LDA calculations in the unnamed code gave the formation energy, volume per atom and density listed here for 7 crystals of space group Pmmm. Mean atomic mass comes from the formula, not from the calculations.

| crystal | formation energy (eV/atom) | volume per atom (Å³) | mean atomic mass (u) | density (g/cm³) |
|---|---|---|---|---|
| Na3InO2 | -1.083 | 16.129 | 36 | 3.70 |
| Cs2Pb2Br3Cl3 | -1.579 | 36.088 | 103 | 4.72 |
| MnZnNiRh | -0.125 | 12.039 | 70 | 9.72 |
| NiCuPdSb | -0.141 | 13.743 | 88 | 10.59 |
| ZrTi2VSi4 | -0.526 | 14.244 | 44 | 5.10 |
| BaCaTiRuO6 | -2.821 | 11.553 | 42 | 6.07 |
| Na3InSe2 | -0.592 | 29.496 | 57 | 3.21 |

Of all entries, NiCuPdSb has the highest density, at 10.59 g/cm³, while Na3InSe2 has the lowest, at 3.21 g/cm³. Crystals with a higher density mostly have a smaller volume per atom. Compare NiCuPdSb and BaCaTiRuO6: the density is 10.59 g/cm³ against 6.07 g/cm³, so higher for NiCuPdSb, but the volume per atom of NiCuPdSb, 13.743 Å³, is larger than the 11.553 Å³ of BaCaTiRuO6. Larger volume per atom, yet higher density: the atoms of NiCuPdSb are heavier on average than those of BaCaTiRuO6 (88 u against 42 u). LDA usually gives volumes slightly smaller than measured, and so densities slightly too high.